Calculations with PET-OMat-S+D3(BJ) in UPET give the density and mean nearest-neighbour distance of the 14 crystals of space group Cm shown in the table. The mean atomic mass follows from the formula alone and is not computed.

| crystal | density (g/cm³) | mean nearest-neighbour distance (Å) | mean atomic mass (u) |
|---|---|---|---|
| Bi6Te3SeS5 | 7.32 | 2.85 | 125 |
| WMo3S8 | 5.75 | 2.40 | 61 |
| Ga2InN3 | 6.39 | 1.99 | 49 |
| Al3InSb2P2 | 4.06 | 2.46 | 63 |
| AlBN2 | 3.38 | 1.66 | 16 |
| W4TeSe7 | 9.50 | 2.55 | 118 |
| Al2InN3 | 4.87 | 1.93 | 35 |
| Bi6Te3Se2S4 | 7.40 | 2.86 | 128 |
| GaIn4AsP4 | 4.85 | 2.49 | 73 |
| WMoSe4 | 8.31 | 2.53 | 99 |
| Ga3TlGe4Te4 | 5.87 | 2.55 | 101 |
| Cd2Hg2Te3Se | 6.75 | 2.75 | 136 |
| InBi2SbTe3Se3 | 7.13 | 2.87 | 127 |
| Ga2In4As3P3 | 5.05 | 2.49 | 76 |

In general, the higher the mean atomic mass, the larger the mean nearest-neighbour distance, although the trend is not strict. Compare Cd2Hg2Te3Se and InBi2SbTe3Se3: the mean atomic mass is 136 u for Cd2Hg2Te3Se and 127 u for InBi2SbTe3Se3, so Cd2Hg2Te3Se has the higher mean atomic mass. Its mean nearest-neighbour distance, however, is smaller: 2.75 Å against 2.87 Å. The largest mean nearest-neighbour distance in the table belongs to InBi2SbTe3Se3, with 2.87 Å. The smallest belongs to AlBN2, with 1.66 Å.